# Table: formation energy, volume per atom and band gap, crystals of space group Cm

Calculated formation energy, volume per atom and band gap for 8 crystals of space group Cm (LDA, CP2K 2026.2).

| crystal | formation energy (eV/atom) | volume per atom (Å³) | band gap (eV) |
|---|---|---|---|
| AlGa3InAs3P2 | −0.3609 | 22.190 | 0.879 |
| Mo3Se5S | −0.7512 | 19.189 | 0.727 |
| Mo2TeSe3 | −0.5502 | 21.030 | 0.692 |
| Ga3AlAs4 | −0.3612 | 22.233 | 0.634 |
| GaInN2 | −0.4520 | 13.149 | 0.536 |
| GaSb11 | 0.0338 | 28.451 | 0.000 |
| In3SbAs2 | −0.1606 | 29.594 | 0.000 |
| Ga5BiSb4 | −0.1078 | 28.392 | 0.000 |

On the whole, crystals with a larger volume per atom also have a higher formation energy, though not without exception. The trend fails for Mo3Se5S and GaInN2. Although the volume per atom of Mo3Se5S is larger (19.189 Å³, against 13.149 Å³), its formation energy is lower, at −0.7512 eV/atom against −0.4520 eV/atom. With LDA, expect slightly undersized volumes and hence slightly high densities.